### Calculated density and lattice parameter a of crystals of space group P4mm

The table lists the density and lattice parameter a of 6 crystals of space group P4mm. All values were calculated with rVV10 in the unnamed code.

| crystal | density (g/cm³) | a (Å) |
|---|---|---|
| CdCu2SnO4 | 6.01 | 3.88 |
| CdAg2SnO4 | 6.66 | 4.27 |
| CdAu2SnO4 | 8.77 | 4.31 |
| CuSn3O4 | 5.80 | 3.88 |
| Cd2TeSe | 6.30 | 4.06 |
| Ca2TiSnO6 | 4.17 | 3.81 |

Crystals with a larger lattice parameter a mostly have a higher density as well. The lattice parameter a ranges from 3.81 Å for Ca2TiSnO6 to 4.31 Å for CdAu2SnO4. The lattice parameter a increases at every step of the series CdCu2SnO4 3.88 Å, CdAg2SnO4 4.27 Å, CdAu2SnO4 4.31 Å. Only one element is replaced, each time by the next one down its group.